The table lists 7 crystals that contain oxygen with their band gaps, calculated with LDA in GPAW 26.7.0. Each crystal structure had been relaxed with PBE beforehand. The mean atomic mass needs no calculation beyond the formula itself.

| crystal | structure | mean atomic mass (u) | band gap (eV) |
|---|---|---|---|
| LiNbO2 | P6_3/mmc | 33.0 | 1.60 |
| ZrSiO4 | P-3m1 | 30.6 | 3.81 |
| HfSn3S4O4 | Cmmm | 60.6 | 0.00 |
| Li2TiMoO6 | Pmm2 | 25.4 | 0.98 |
| LaLuMgO4 | I4mm | 57.5 | 2.85 |
| HfTiO4 | P2_1/m | 48.4 | 2.78 |
| HfSn3O8 | Pmmm | 55.2 | 1.22 |

No clear link between band gap and mean atomic mass can be seen in these values.